## Density of states near the Fermi level and Fermi velocity of crystals that contain tin

Calculated values of density of states near the Fermi level and Fermi velocity are reported here for 12 crystals that contain tin. They were obtained with FLEUR MaX-R8.1 at the PBEsol level. Structural relaxation had been carried out with LDA before the present calculations. The mean atomic mass listed in the table is not a calculated quantity but follows directly from the chemical formula.

```
crystal            DOS within 0.2 eV of the Fermi level (states/eV per atom)  mean Fermi velocity (×10⁵ m/s)  mean atomic mass (u)
SiSnAs2 (P3m1)                                                         0.404                             5.7                 74.16
SiSn (I-4m2)                                                           0.390                            12.7                 73.40
Au3Sn (P-6m2)                                                          0.314                            11.4                177.41
AgAuSn2 (P-3m1)                                                        0.345                            10.9                135.56
Li2AgSn (Heusler)                                                      0.268                            11.2                 60.12
CuPtSn2 (P-3m1)                                                        0.349                             9.4                124.01
GeSn (rock salt)                                                       0.513                            13.6                 95.67
GeSn (NiAs type)                                                       0.508                            11.0                 95.67
InAuSn2 (P-3m1)                                                        0.351                             9.4                137.30
GeSn (P2/c)                                                            0.416                            10.8                 95.67
AuPdSn2 (P-3m1)                                                        0.329                            10.3                135.20
TiCo2Sn (Heusler)                                                      0.486                             2.5                 71.11
```

The Fermi velocity ranges from 2.5 ×10⁵ m/s for TiCo2Sn to 13.6 ×10⁵ m/s for GeSn (rock salt). Within this set, the density of states near the Fermi level shows no systematic dependence on the Fermi velocity.